# Basal-plane Drude plasma energy and electron mean free path at 300 K of crystals that contain molybdenum

Below are the basal-plane Drude plasma energy and electron mean free path at 300 K for 12 crystals that contain molybdenum. All values come from r2SCAN calculations that I ran in the unnamed plane-wave code.

```
crystal          basal-plane Drude plasma energy (eV)  electron mean free path at 300 K (nm)
Pt5Mo (P-62m)                                     4.3                                   2.03
WMoGe (R3m)                                       4.1                                   2.57
Nb2MoN3 (P-6m2)                                   4.3                                   4.12
TiTaMo2 (P4mm)                                    6.7                                   4.25
TaMo2CN2 (P3m1)                                   4.4                                   5.24
TaNbMo (I4mm)                                     7.5                                   6.91
TiTaAlMo (P4mm)                                   3.0                                   6.99
TaWMoP3 (R3)                                      4.2                                   7.04
TiMo2 (I4/mmm)                                    6.9                                   8.69
TaMo (P4/nmm)                                     7.6                                  13.05
MoGe (WC type)                                    3.1                                  14.03
WMoC2 (P-6m2)                                     3.8                                  23.04
```

No crystal in the table exceeds TaMo in basal-plane Drude plasma energy (7.6 eV), and none falls below TiTaAlMo (3.0 eV). Comparing basal-plane Drude plasma energy with electron mean free path at 300 K across these crystals gives no recognisable trend. The electron mean free path at 300 K of TaNbMo, 6.91 nm, is close to that of TaWMoP3, 7.04 nm. Their basal-plane Drude plasma energies are not close: 7.5 eV for TaNbMo and 4.2 eV for TaWMoP3.